The following table contains calculated values of the c-axis product of resistivity and mean free path and density of states near the Fermi level for 7 crystals that contain titanium. The calculations were carried out in VASP 6.6.1 with PBE.

```
crystal           c-axis product of resistivity and mean free path (×10⁻¹⁶ Ω m²)  DOS within 0.2 eV of the Fermi level (states/eV per atom)
Ti2AlAg (P4/mmm)                                                          16.864                                                      1.115
TiTaCo2 (P4/mmm)                                                          16.371                                                      0.869
TiCrC (R3m)                                                               12.745                                                      0.855
TiSiN (I-4m2)                                                             13.090                                                      0.736
TiVMoC2 (R3m)                                                             13.533                                                      0.420
Ti2O (CdI2 type)                                                          10.502                                                      0.374
Hf2TiC2N (P3m1)                                                           21.316                                                      0.216
```

Within this table, the c-axis product of resistivity and mean free path gives no clear indication of the density of states near the Fermi level. Taken together, the 3 crystals that contain carbon give a mean density of states near the Fermi level of 0.497 states/eV per atom, the remaining ones a mean of 0.773 states/eV per atom.